The table lists maximum zone-centre phonon frequency without LO shift, minimum optical phonon frequency, volume per atom and bulk modulus for 14 crystals that contain cobalt. All values were calculated with MACE-MPA-0 in MACE.

```
crystal,"max. phonon at Γ, no LO shift (cm⁻¹)",min. optical phonon at Γ (cm⁻¹),volume per atom (Å³),bulk modulus (GPa)
La2CoNiSe6 (R-3),166.8,64,21.592,73
BaCoPtAs2 (I-4m2),188.5,54,21.495,54
MnCo3Pd2Pt2 (Pmmm),211.3,87,13.720,173
CoCuMo6 (Pm-3),222.3,101,14.926,263
Co2CuAg (P4mm),225.1,91,13.142,123
Co3PdGe4 (C2/m),251.9,61,13.913,151
MnCo5Ni2 (I4/mmm),256.6,98,11.138,186
CoNiRu (C2/m),262.6,132,12.048,228
Fe3Co2Rh (Pmma),281.3,123,12.389,207
Co2Ni3Si10 (I4/mmm),359.8,88,13.206,186
CoNiIrSi6 (P3m1),360.0,65,13.986,175
Al4CoPtIr2 (Cmmm),378.2,85,13.418,219
CoIrSi2 (Pmc2_1),412.3,93,13.020,187
HfCoNiSi2 (Cccm),479.2,72,13.574,172
```

Where the bulk modulus is higher, the minimum optical phonon frequency is usually higher too. CoNiIrSi6 and Co2CuAg go against the tendency. The bulk modulus is higher for CoNiIrSi6, at 175 GPa against 123 GPa. Its minimum optical phonon frequency is still lower, at 65 cm⁻¹ against 91 cm⁻¹. CoCuMo6 has the highest bulk modulus in the table, at 263 GPa. BaCoPtAs2 has the lowest, at 54 GPa.